Table: band gaps of crystals of space group R3m that contain oxygen

Entries: 7 crystals of space group R3m that contain oxygen. Columns: band gaps, as calculated with LDA in FLEUR. Geometries come from an earlier relaxation with r2SCAN. The atomic mass column is taken from the formula and was not calculated.

```
crystal    band gap (eV)  mean atomic mass (u)
VWCO                0.00                    66
NiBiO3              0.00                    63
BiFeO3              0.00                    63
ScZnInO4            1.75                    41
BaTiO3              2.41                    47
AlBiO3              2.51                    57
TiSnPb2O6           2.54                    68
```

In this set, the mean atomic mass does not follow the band gap in any clear way. Calculated with LDA, band gaps usually come out smaller than measured.